The table lists elastic constant C33 and bulk modulus for 16 crystals that contain titanium, calculated with MACE-MPA-0 in MACE.

| crystal | C33 (GPa) | bulk modulus (GPa) |
|---|---|---|
| ZrTi4N5 (R-3m) | 424.9 | 252.95 |
| TiVN (P4/nmm) | 415.1 | 212.46 |
| TiAlCoPt (P4mm) | 278.3 | 185.07 |
| EuTi2PbO6 (P4/mmm) | 307.2 | 178.83 |
| TiC (P6_3/mmc) | 484.0 | 177.26 |
| Ca2TiRuO6 (P4/mmm) | 294.3 | 176.46 |
| TiCoNiSnO6 (R3) | 273.3 | 174.61 |
| TiAl3Co3W (R-3m) | 312.3 | 159.92 |
| LaYTi2O6 (P-3m1) | 236.1 | 146.87 |
| Ti4AlInC2 (P-6m2) | 252.9 | 139.96 |
| Ti2NiMo (P4/mmm) | 202.0 | 137.56 |
| TiNiSi4 (P4/mmm) | 212.2 | 135.12 |
| TiAl10W (P312) | 253.3 | 128.97 |
| Sr2TiZnO6 (P4/mmm) | 237.6 | 118.70 |
| TiAl3Co2 (P-3m1) | 232.4 | 107.89 |
| SrTiO2 (R3m) | 125.7 | 80.22 |

The bulk modulus is mostly higher where the elastic constant C33 is higher. Against this tendency, the elastic constant C33 of TiAl3Co3W exceeds that of TiAlCoPt (312.3 GPa against 278.3 GPa), while its bulk modulus is lower: 159.92 GPa against 185.07 GPa.